### Calculated bulk modulus and effective electron mass of crystals of four elements

Below are 7 crystals of four elements. For each one the bulk modulus and effective electron mass were calculated with HSE06, using VASP.

```
crystal                bulk modulus (GPa)  electron mass (mₑ)
MgZrTlIr (F-43m)                    140.7                0.89
Mg2AlAgSe4 (I-42m)                   52.9                0.19
MgGeSbAs (I2_12_12_1)                51.3                0.09
MgZrAlIr (F-43m)                    154.6                1.14
CaMg2AsP (P3m1)                      57.8                0.37
SiGeSn2O8 (I-4m2)                   219.4                0.26
AlCd2AgS4 (I-42m)                    62.3                0.21
```

- There is a trend. A larger effective electron mass tends to go with a higher bulk modulus.
- MgZrTlIr has a larger effective electron mass than SiGeSn2O8 (0.89 mₑ against 0.26 mₑ). Yet its bulk modulus is lower: 140.7 GPa against 219.4 GPa.
- Of all the crystals, MgZrAlIr has the largest effective electron mass. It is 1.14 mₑ. At the other end stands MgGeSbAs, with 0.09 mₑ.